Crystals that contain gallium: band gaps

We calculate the band gaps of 6 crystals that contain gallium. We use LDA and run the calculations in SIESTA. The table below shows the results. The geometries are those relaxed with r2SCAN, not with the method used for the values. The formula fixes the mean atomic mass. The calculations do not produce it.

```
crystal	structure	mean atomic mass (u)	band gap (eV)
GaRh	CsCl type	86.3	0.00
Ga2Re	P6_3/mmc	108.6	0.00
ZrHf3Ga2	Fmm2	127.7	0.00
Ga4CdAs4S	R3m	72.3	0.25
AlGa3S6	R3	42.9	0.84
Sc2GaInN4	C2/m	41.3	1.59
```

Crystals with a larger band gap mostly have a lower mean atomic mass.